### Crystals of space group P-6m2: band gap and mean nearest-neighbour distance

This table lists the band gap and mean nearest-neighbour distance of 8 crystals of space group P-6m2. The values were calculated with SCAN in GPAW 26.7.0.

| crystal | band gap (eV) | mean nearest-neighbour distance (Å) |
|---|---|---|
| Y2Se2S | 1.2 | 2.76 |
| SrLiAs | 1.0 | 2.80 |
| KZnAs | 0.6 | 2.79 |
| SiGe | 0.5 | 2.38 |
| Zn3Ge3B2C2 | 0.0 | 2.08 |
| RuMoGe | 0.0 | 2.55 |
| TaNbC2 | 0.0 | 2.23 |
| TiMoN2 | 0.0 | 2.14 |

Most crystals with a larger mean nearest-neighbour distance also show a larger band gap. This does not have to hold for every pair. Comparing SrLiAs and Y2Se2S shows an exception. The mean nearest-neighbour distance is larger for SrLiAs (2.80 Å) than for Y2Se2S (2.76 Å). The band gap, however, is smaller for SrLiAs (1.0 eV) than for Y2Se2S (1.2 eV).